### Computed minimum direct gap and mean nearest-neighbour distance for a set of crystals of space group Cmcm

We calculate the minimum direct gap and mean nearest-neighbour distance of 7 crystals of space group Cmcm with SCAN, using VASP, and collect the results in the table below.

| crystal | minimum direct gap (eV) | mean nearest-neighbour distance (Å) |
|---|---|---|
| MgSiO3 | 6.0 | 1.840 |
| LiNbO3 | 3.6 | 1.915 |
| MgGeO3 | 3.5 | 1.933 |
| CsLuCdS3 | 3.2 | 2.698 |
| TlCl | 2.8 | 2.944 |
| CsLuCdSe3 | 2.6 | 2.816 |
| InI | 1.7 | 3.202 |

The minimum direct gap is largest for MgSiO3, at 6.0 eV, and smallest for InI, at 1.7 eV. The mean nearest-neighbour distance and the minimum direct gap mostly move in opposite directions: where the mean nearest-neighbour distance is larger, the minimum direct gap is usually smaller. Compare TlCl and CsLuCdSe3: the mean nearest-neighbour distance is 2.944 Å for TlCl and 2.816 Å for CsLuCdSe3, while the minimum direct gap is 2.8 eV and 2.6 eV. So TlCl has the larger mean nearest-neighbour distance but a larger minimum direct gap. If you average the minimum direct gap over the 3 crystals that contain oxygen, you get 4.4 eV. For the remaining crystals you get 2.6 eV.